### Results for crystals that contain selenium: effective hole mass and band gap

The values below are effective hole mass and band gap of 12 crystals that contain selenium, computed with rSCAN as implemented in VASP. A prior relaxation with PBEsol provided the crystal structures for these calculations.

| crystal | hole mass (mₑ) | band gap (eV) |
|---|---|---|
| Pt4Te3SeS4 (R3m) | 1.14 | 0.7 |
| Ge2SnTe2Se (P3m1) | 0.07 | 0.4 |
| MgZn4Se2S3 (R3m) | 0.42 | 2.3 |
| Cr2AlSbSe6 (R3) | 0.96 | 0.8 |
| Zn2HgTe2Se (I-4m2) | 0.15 | 0.7 |
| HgPb2Te2Se (P3m1) | 0.22 | 0.8 |
| Mg3ZnCd2Se3S3 (P31m) | 0.41 | 2.2 |
| Be2Cd4Se3S3 (P3m1) | 0.49 | 1.5 |
| Cd4Pb2Se3S3 (P3m1) | 1.11 | 1.4 |
| Ba4GeTe4Se (R3m) | 0.52 | 1.0 |
| Mg2Cd4Se3S3 (P3m1) | 0.48 | 1.7 |
| Zn2CdTe2Se (I-4m2) | 0.23 | 1.3 |

Of all entries, Pt4Te3SeS4 has the largest effective hole mass, 1.14 mₑ, and Ge2SnTe2Se the smallest, 0.07 mₑ. The data give no sign of a clear connection between band gap and effective hole mass.